This table holds calculated Young's modulus and lattice parameter a for 13 crystals of space group I-4m2 that contain selenium. The method was PBE, and the program VASP.

```
crystal     Young's modulus (GPa)  a (Å)
Mg3Se2S                        46  4.169
Mg5Se3S2                       47  4.155
Zn5TeSe2S2                     72  4.050
ZnCd2Se3                       48  4.263
ScSnSe2I                       31  4.491
Cd5Te2SeS2                     40  4.442
Mg5Te2SeS2                     41  4.323
Mg2HgTe2Se                     37  4.550
Be4CdSe5                       98  3.760
Zn5Te3Se2                      61  4.256
Hg5Te3Se2                      35  4.620
Cd5TeSe4                       39  4.452
MnSe                           36  4.142
```

In general, the lattice parameter a is smaller where the Young's modulus is higher. An exception is found in ZnCd2Se3 and MnSe: the Young's modulus of ZnCd2Se3 is higher (48 GPa against 36 GPa), but its lattice parameter a of 4.263 Å is larger than the 4.142 Å of MnSe.

Another exception is found for Zn5Te3Se2 and Mg5Se3S2. Although Zn5Te3Se2 has the higher Young's modulus (61 GPa, against 47 GPa for Mg5Se3S2), its lattice parameter a of 4.256 Å is larger than that of Mg5Se3S2, which is 4.155 Å. Of all entries, Be4CdSe5 has the highest Young's modulus (98 GPa) and ScSnSe2I the lowest (31 GPa).